The table below lists the volume per atom and density of states near the Fermi level of 11 crystals that contain titanium. All values were calculated with PBE in VASP 6.6.1.

| crystal | volume per atom (Å³) | DOS within 0.2 eV of the Fermi level (states/eV per atom) |
|---|---|---|
| Ti2Nb3Mo3 (Pmm2) | 16.73 | 1.27 |
| TiCo3Ir3Mo (P-4m2) | 13.18 | 0.70 |
| Ti2Pd (I4/mmm) | 16.16 | 0.66 |
| Ti3MoSi4 (Pm) | 14.68 | 0.61 |
| TiZn2Pd (Heusler) | 14.78 | 0.54 |
| TiAl5 (C2/m) | 16.39 | 0.53 |
| Hf2TiMoN4 (R3m) | 10.79 | 0.47 |
| TiMo3N4 (P-6m2) | 10.01 | 0.46 |
| Ti2Ta2CN3 (Pmm2) | 10.37 | 0.40 |
| Ti2Al2RhRu3 (P4/mmm) | 14.18 | 0.35 |
| TiMoB2 (I4_1md) | 10.34 | 0.24 |

Among these crystals, Ti2Nb3Mo3 reaches the highest density of states near the Fermi level. The crystal with the lowest density of states near the Fermi level is TiMoB2. Crystals with a higher density of states near the Fermi level tend to have a larger volume per atom as well. Compare TiCo3Ir3Mo with TiAl5. The density of states near the Fermi level is 0.70 states/eV per atom for TiCo3Ir3Mo and 0.53 states/eV per atom for TiAl5. The volume per atom, however, is 13.18 Å³ for TiCo3Ir3Mo and 16.39 Å³ for TiAl5, so it is smaller for TiCo3Ir3Mo.